For 17 crystals that contain titanium, the formation energy, Debye temperature and longitudinal speed of sound are given in the following table. The values were obtained from calculations with PET-MAD-S 1.6 in UPET.

```
crystal	structure	formation energy (eV/atom)	elastic Debye temperature (K)	longitudinal speed of sound (km/s)
MgTiCu2Te4	I-4	-0.5219	161.2	3.6
MgZr2Ti	P4/mmm	0.0490	271.5	4.6
ZrTiGe2	Amm2	-0.5290	308.2	4.9
Ti4PdPt3Ge4	P-43m	-0.8838	331.9	4.9
HfTiSi2Ge2	F222	-0.4186	440.9	5.6
TiAl2Cu	P3m1	-0.0627	381.3	5.6
TiNbGeC	R3m	-0.7173	467.0	6.1
Zr3Hf3TiN7	I4mm	-1.9274	538.0	6.4
ZrHfTiN3	P2/m	-1.9387	582.2	6.8
TiTaAl6	Cmmm	-0.4081	570.3	6.8
HfTiN2	P-6m2	-1.8887	648.6	7.0
HfTiVN3	P-3m1	-1.6958	614.4	7.1
ZrTi2NbSi8	Amm2	-0.5463	592.5	7.4
Zr2TiNbN4	C2/m	-1.7436	617.3	7.4
Ti2Nb3N5	C2/m	-1.4977	645.2	7.9
Ti2NbCN2	Imm2	-1.4923	741.3	8.6
Ti3Mo3C2N4	P3m1	-0.9134	758.7	8.6
```

A higher longitudinal speed of sound mostly goes with a higher Debye temperature in this table, but not in every case. An exception to this tendency is formed by ZrTi2NbSi8 and HfTiN2. The longitudinal speed of sound of ZrTi2NbSi8 is higher (7.4 km/s against 7.0 km/s), yet its Debye temperature (592.5 K) is lower than that of HfTiN2 (648.6 K). A mean longitudinal speed of sound of 7.5 km/s is found for the 8 crystals that contain nitrogen, and one of 5.5 km/s for all the others. Calculations like these are not able to show that every one of these crystals can be made. A number of them exist only on paper.